## Calculated values of minimum optical phonon frequency, density, mean nearest-neighbour distance and maximum zone-centre phonon frequency without LO shift for crystals of three elements

This table gives the minimum optical phonon frequency, density, mean nearest-neighbour distance and maximum zone-centre phonon frequency without LO shift of 9 crystals of three elements. All values were calculated with MACE-MPA-0 using MACE.

| crystal | structure | min. optical phonon at Γ (cm⁻¹) | density (g/cm³) | mean nearest-neighbour distance (Å) | max. phonon at Γ, no LO shift (cm⁻¹) |
|---|---|---|---|---|---|
| ZnHg4S5 | R3m | 20.66 | 6.6 | 2.522 | 286.84 |
| Ti2FeMo | P2/m | 148.40 | 7.0 | 2.577 | 287.43 |
| VMoP2 | Imm2 | 167.41 | 6.4 | 2.390 | 337.74 |
| MnGe3S4 | Pmmm | -92.76 | 4.3 | 2.653 | 240.31 |
| Ca2MgTe3 | Cc | 32.93 | 3.3 | 2.909 | 222.51 |
| LiCd2P2 | I4/mmm | -146.27 | 4.7 | 2.646 | 294.35 |
| Ge3Sn4Pb | Pm | 25.97 | 6.0 | 2.642 | 195.09 |
| Cr2SO9 | Cmmm | -421.73 | 3.1 | 1.732 | 767.46 |
| BaCaO2 | P4/mmm | -178.73 | 4.7 | 2.631 | 336.21 |

As a rule, though with some exceptions, I find a lower maximum zone-centre phonon frequency without LO shift for crystals whose mean nearest-neighbour distance is larger. For MnGe3S4 and Ge3Sn4Pb, the trend is reversed: MnGe3S4 has the larger mean nearest-neighbour distance of the two (2.653 Å and 2.642 Å), but the maximum zone-centre phonon frequency without LO shift of MnGe3S4 (240.31 cm⁻¹) is higher than that of Ge3Sn4Pb (195.09 cm⁻¹). Another exception concerns LiCd2P2 and ZnHg4S5. Although the mean nearest-neighbour distance of LiCd2P2 is larger (2.646 Å compared with 2.522 Å), its maximum zone-centre phonon frequency without LO shift (294.35 cm⁻¹) is higher than that of ZnHg4S5 (286.84 cm⁻¹). In this set, the mean nearest-neighbour distance is largest for Ca2MgTe3 and smallest for Cr2SO9. In this table I list negative frequencies for imaginary modes. An imaginary frequency shows that the structure is not stable in this form.